Density of states near the Fermi level and Fermi velocity for a set of crystals that contain silver

This table gathers calculated values of density of states near the Fermi level and Fermi velocity for 14 crystals that contain silver. The calculations used WC and were run in FLEUR. The geometries used here come from earlier relaxations with r2SCAN. The mean atomic mass is set by the formula, not by the calculations.

```
crystal	structure	DOS within 0.2 eV of the Fermi level (states/eV per atom)	mean atomic mass (u)	mean Fermi velocity (×10⁵ m/s)
Ag3Pt	I4/mmm	0.303	129.7	8.9
HfAg3	Cu3Au type	1.181	125.5	3.3
AgAu3	Cmmm	0.302	174.7	11.6
YAg	CsCl type	0.650	98.4	5.4
AgPtBi2	P-3m1	0.364	180.2	7.5
NbCoAgRh	Pmmm	0.245	90.7	3.8
AgW2	Fmmm	0.708	158.5	5.1
AgW	Pmma	0.719	145.9	4.3
AgAu3	I4/mmm	0.279	174.7	12.1
AgIr	Cmmm	1.117	150.0	3.7
V3Ag	Cu3Au type	1.686	65.2	2.4
LaAg	CsCl type	1.084	123.4	4.5
InAg3	I4/mmm	0.296	109.6	12.6
InAg	C2/m	0.323	111.3	12.1
```

The Fermi velocity is highest for InAg3 (12.6 ×10⁵ m/s) and lowest for V3Ag (2.4 ×10⁵ m/s). The Fermi velocity and the density of states near the Fermi level broadly move in opposite directions: where the Fermi velocity is higher, the density of states near the Fermi level is mostly lower. Compare AgPtBi2 and NbCoAgRh: the Fermi velocity is higher for AgPtBi2 (7.5 ×10⁵ m/s against 3.8 ×10⁵ m/s), while the density of states near the Fermi level of AgPtBi2 is higher (0.364 states/eV per atom against 0.245 states/eV per atom).